## Table of change in volume per atom and distance to the site's neighbours for point defects in crystals that contain molybdenum

The table below lists the change in volume per atom and distance to the site's neighbours of 14 point defects in crystals that contain molybdenum, all calculated with PET-OMAD-S in UPET.

| crystal | crystal structure | defect | change in volume (%) | mean distance to neighbours (Å) |
|---|---|---|---|---|
| PtMo3 | Pm-3n | Ag-doped, cell of 32 atoms | 0.2 | 2.787 |
| WMo2 | CdI2 type | 11.1% Cr | −1.0 | 2.684 |
| TaMoCN | P-6m2 | P-doped, cell of 32 atoms | 3.1 | 2.322 |
| MoN | P6_3mc | 12.5% O | 0.5 | 2.208 |
| WMoB4 | P-6m2 | 25% V | −1.3 | 2.249 |
| MoH | P4_2/mmc | 25% F | 10.6 | 2.106 |
| MgMoN2 | P6_3/mmc | In-doped, cell of 32 atoms | 2.6 | 2.215 |
| W3Mo | I4/mmm | 12.5% Nb, +1% biaxial strain in the (001) plane | 0.3 | 2.754 |
| Ti4MoN5 | C2/m | S-doped, cell of 30 atoms | 3.8 | 2.373 |
| MoSiC2 | P3m1 | 25% Ga | 2.6 | 1.979 |
| Mo | bcc | Pb-doped, cell of 32 atoms | 1.3 | 2.809 |
| CuIrMo6 | P4/mmm | 8.33% W | 0.1 | 2.769 |
| CsMo3Se3 | P6_3/m | Te-doped, cell of 28 atoms | 1.6 | 2.832 |
| Ti3Mo3C2N4 | P3m1 | 25% O | −0.1 | 2.167 |

In this table, the distance to the site's neighbours and the change in volume per atom show no clear relation to each other. In this set, MoH with 25% F stands at the top in change in volume per atom, with 10.6 %, and WMoB4 with 25% V at the bottom, with −1.3 %. The 3 crystals that contain tungsten have a mean change in volume per atom of −0.7 %, compared with 2.4 % for the others.